Below are mean nearest-neighbour distance and surface energy for 6 films with (110) faces, as obtained from calculations with MACE-MPA-0 in MACE.

\begin{tabular}{lrrrr}
\hline
crystal & crystal structure & film & mean nearest-neighbour distance (Å) & surface energy (J/m²) \\
\hline
V2Cd2O7(110) & C2/m & 16.6 Å & 1.8341 & 0.29 \\
AgPS3(110) & C2/m & 17.0 Å & 2.1437 & 0.04 \\
HfTiN2(110) & P4/mmm & 6.6 Å & 2.1586 & 1.34 \\
SnS2(110) & I-42d & 15.2 Å & 2.3871 & 0.42 \\
CoNiPt2(110) & Pmmm & 6.5 Å & 2.6105 & 1.74 \\
TiNbRu2(110) & P4/mmm & 6.5 Å & 2.6634 & 2.23 \\
\hline
\end{tabular}

TiNbRu2(110) has the highest surface energy, at 2.23 J/m². AgPS3(110) has the lowest, at 0.04 J/m². The data show a tendency for surface energy to increase with mean nearest-neighbour distance: entries with a larger mean nearest-neighbour distance mostly have a higher surface energy.

AgPS3(110) and V2Cd2O7(110) do not follow this tendency. AgPS3(110) has the larger mean nearest-neighbour distance (2.1437 Å against 1.8341 Å), but its surface energy is lower (0.04 J/m² against 0.29 J/m²). With almost equal mean nearest-neighbour distance values, 2.1437 Å for AgPS3(110) and 2.1586 Å for HfTiN2(110), the two differ clearly in surface energy: 0.04 J/m² against 1.34 J/m².